This table gives volume per atom and density for 12 crystals that contain carbon. None of these values are measured. They come from PET-OMat-S calculations carried out in UPET. No calculation was needed for the mean atomic mass, since it follows from the formula.

| crystal | structure | mean atomic mass (u) | volume per atom (Å³) | density (g/cm³) |
|---|---|---|---|---|
| CoBC | P-6m2 | 27 | 7.7 | 5.9 |
| VMnC2 | P-6m2 | 32 | 8.5 | 6.4 |
| Zr2CN | P4/nmm | 52 | 12.6 | 6.9 |
| ZrAlSiC | R3m | 40 | 14.8 | 4.4 |
| Si2GeC | P1 | 35 | 15.2 | 3.8 |
| ZrNbC | P2/m | 65 | 15.7 | 6.9 |
| SiGe2C | Pmm2 | 46 | 17.1 | 4.5 |
| Zr2C | R-3m | 65 | 17.3 | 6.2 |
| SnGeSiC | R3m | 58 | 19.0 | 5.1 |
| SiSn2C | Pmn2_1 | 69 | 19.4 | 6.0 |
| Ti2Sn2Pb3C3 | P3m1 | 99 | 21.2 | 7.7 |
| GePb3C2 | C222_1 | 120 | 23.4 | 8.5 |

The volume per atom and the mean atomic mass tend to go together in this table: a larger volume per atom usually comes with a higher mean atomic mass. Compare Si2GeC with Zr2CN. Although Si2GeC has the larger volume per atom (15.2 Å³ versus 12.6 Å³), its mean atomic mass of 35 u is lower than the 52 u of Zr2CN.